## Calculated substitution energy and change in volume per atom of sulfur-doped crystals

Below are 11 sulfur-doped crystals with their substitution energy and change in volume per atom. I computed every value in MACE at the MACE-MPA-0 level.

```
crystal     crystal structure                                                             defect  substitution energy (eV)  change in volume (%)
SrTiO3       cubic perovskite                                          S-doped, cell of 40 atoms                       4.5                   3.3
AlN                  wurtzite                                          S-doped, cell of 36 atoms                       2.4                   4.4
Ac2BrClO2                P4mm                                          S-doped, cell of 24 atoms                       2.0                   1.2
YScGaN3                  P3m1  S-doped, −3% biaxial strain in the (0001) plane, cell of 24 atoms                       1.6                   3.2
Ge3N4                   I-43d                                          S-doped, cell of 28 atoms                       1.6                   4.3
Ti4C3N                  Pm-3m                                          S-doped, cell of 32 atoms                       1.5                   2.8
TiMoC                    P3m1                                          S-doped, cell of 27 atoms                       1.0                   2.4
TaNb2AsP2                  Cm                                          S-doped, cell of 36 atoms                       0.3                   0.0
Ga2In4As5P               P3m1                                          S-doped, cell of 36 atoms                      −0.3                  −0.6
SrCuSb               P6_3/mmc                                          S-doped, cell of 24 atoms                      −0.5                  −2.5
Cd3As2               P4_2/nmc                                          S-doped, cell of 40 atoms                      −0.7                  −0.5
```

In this table S-doped AlN reaches the largest change in volume per atom, 4.4 %, while S-doped SrCuSb has the smallest change in volume per atom, −2.5 %. As a rule, the substitution energy is higher where the change in volume per atom is larger, though not in every case. S-doped Ti4C3N has a larger change in volume per atom than S-doped Ac2BrClO2 (2.8 % against 1.2 %), yet its substitution energy is lower (1.5 eV against 2.0 eV). The 4 crystals that contain nitrogen have a mean change in volume per atom of 3.7 %, the others one of 0.5 %. For the defects, the charge is zero and the reference for exchanged atoms is the pure elements.